Calculated outward shift of the neighbours, maximum shift of a host atom and defect formation energy of point defects in crystals that contain nitrogen

For 8 point defects in crystals that contain nitrogen we calculated the outward shift of the neighbours, maximum shift of a host atom and defect formation energy with PBEsol, running VASP, and the results are summarised below.

| crystal | crystal structure | defect | mean outward shift of neighbours (Å) | max. shift of a host atom (Å) | defect formation energy (eV) |
|---|---|---|---|---|---|
| Sc2GaIn2N5 | R3m | Ga-on-In antisite (site 1 of 2), cell of 30 atoms | −0.1 | 0.357 | −0.5 |
| TaNb2CN2 | Immm | C vacancy, cell of 29 atoms | −0.1 | 0.074 | 0.5 |
| TaNbVN3 | P3m1 | N vacancy (next to 3 Nb and 3 Ta), cell of 23 atoms | 0.0 | 0.015 | 4.8 |
| HfTiCN | R3m | N-on-C antisite, cell of 28 atoms | 0.0 | 0.024 | −2.0 |
| Sc2AlN3 | P-3m1 | N vacancy (next to 6 Sc), cell of 23 atoms | 0.0 | 0.048 | 4.2 |
| ZrHfNbN3 | I4mm | Nb vacancy, cell of 29 atoms | 0.1 | 0.095 | 0.8 |
| Al2B3PN4 | Cm | N vacancy (next to 4 B), cell of 29 atoms | 0.2 | 0.340 | 4.7 |
| GaInN2 | Cm | Ga vacancy (site 1 of 3), cell of 35 atoms | 0.3 | 0.327 | 7.4 |

Crystals with a higher defect formation energy tend to have a larger outward shift of the neighbours as well. Compare the C vacancy in TaNb2CN2 and the N-on-C antisite in HfTiCN: 0.5 eV against −2.0 eV for the defect formation energy, but −0.1 Å against 0.0 Å for the outward shift of the neighbours, so the outward shift of the neighbours of the C vacancy in TaNb2CN2 is smaller despite its higher defect formation energy.